Crystals that contain magnesium: formation energy, density and volume per atom

The formation energy, density and volume per atom below are computed values. We got them with MACE-MPA-0 in MACE, for 10 crystals that contain magnesium. One column doesn't come from the calculations: the mean atomic mass. You get that from the formula.

```
crystal             formation energy (eV/atom)  mean atomic mass (u)  density (g/cm³)  volume per atom (Å³)
MgSnSb2 (R3m)                           -0.098                    97             4.61                  34.8
MgHg2SeS2 (P3m1)                        -0.527                    95             5.80                  27.1
Mg2ZnCdSeS3 (Amm2)                      -1.011                    50             3.46                  24.1
MgSnO2 (P2_1/m)                         -1.942                    44             4.38                  16.6
MgMn4S6 (R-3)                           -0.709                    40             3.70                  17.8
MgMoN2 (P6_3/mmc)                       -0.771                    37             6.07                  10.1
Mg6TeS5 (P3m1)                          -1.310                    36             2.41                  24.9
Mg3AsP (P3m1)                           -0.603                    36             2.86                  20.7
MgCu3O4 (Pm-3m)                         -1.142                    35             6.09                   9.5
MgTiN2 (P3m1)                           -1.245                    25             3.74                  11.1
```

Now compare the volume per atom with the mean atomic mass. A larger volume per atom mostly comes with a higher mean atomic mass. The trend isn't perfect. Compare Mg6TeS5 with MgSnO2. Volume per atom: 24.9 Å³ and 16.6 Å³. Mean atomic mass: 36 u and 44 u. So Mg6TeS5 has the larger volume per atom, but its mean atomic mass is lower. Which crystal has the largest volume per atom? That's MgSnSb2, at 34.8 Å³. The smallest belongs to MgCu3O4, at 9.5 Å³.